We calculated maximum zone-centre phonon frequency without LO shift, density, bulk modulus and Debye temperature for 6 crystals of three elements with PET-OMat-S, using UPET 0.3.1. The table gives the results.

| crystal | structure | max. phonon at Γ, no LO shift (cm⁻¹) | density (g/cm³) | bulk modulus (GPa) | elastic Debye temperature (K) |
|---|---|---|---|---|---|
| RbBiSe2 | R-3m | 148.2 | 5.684 | 31.39 | 184.9 |
| NbRuB | P-62m | 553.5 | 9.109 | 260.68 | 509.7 |
| CaGa2C2 | P2/m | 771.8 | 4.533 | 93.20 | 481.4 |
| SiGe5N8 | F-43m | 814.2 | 6.019 | 220.62 | 816.5 |
| K3NaH4 | Pmmm | 814.4 | 1.434 | 15.46 | 337.7 |
| TiHS2 | Cmcm | 1057.3 | 3.057 | 71.58 | 431.7 |

Where the Debye temperature is higher, the bulk modulus is mostly higher as well. Against this tendency, SiGe5N8 has a higher Debye temperature than NbRuB (816.5 K against 509.7 K) and still a lower bulk modulus (220.62 GPa against 260.68 GPa). NbRuB has the highest bulk modulus in the table, 260.68 GPa. The lowest bulk modulus, 15.46 GPa, belongs to K3NaH4.